### Results for crystals of space group I-4m2 that contain sulfur: maximum zone-centre phonon frequency without LO shift and formation energy

Calculations with PET-OMAD-S, run in UPET 0.3.1, provide the maximum zone-centre phonon frequency without LO shift and formation energy of the 9 crystals of space group I-4m2 that contain sulfur below. The mean atomic mass does not come from the calculations. It follows from the formula.

```
crystal    mean atomic mass (u)  max. phonon at Γ, no LO shift (cm⁻¹)  formation energy (eV/atom)
Mg4CdS5                   36.99                                398.09                       -1.26
YGeSbS4                   58.79                                267.16                       -0.86
ScSnSbS4                  59.10                                308.15                       -0.84
Zn3Te2S                   80.57                                264.75                       -0.50
Cd3Te2S                  104.08                                234.00                       -0.44
In2GeS4                   61.50                                307.80                       -0.41
GeBiSbS4                  75.94                                228.82                       -0.23
Hg2PbSeS2                125.25                                231.29                       -0.22
Hg3Te2S                  148.17                                205.16                       -0.13
```

As a rule, the mean atomic mass is higher where the formation energy is higher, with some exceptions. Compared with Zn3Te2S, In2GeS4 has a higher formation energy (-0.41 eV/atom against -0.50 eV/atom) and still a mean atomic mass that is lower (61.50 u against 80.57 u). A further exception involves GeBiSbS4 and Cd3Te2S: GeBiSbS4 has the higher formation energy (-0.23 eV/atom against -0.44 eV/atom), yet its mean atomic mass of 75.94 u is lower than the 104.08 u of Cd3Te2S.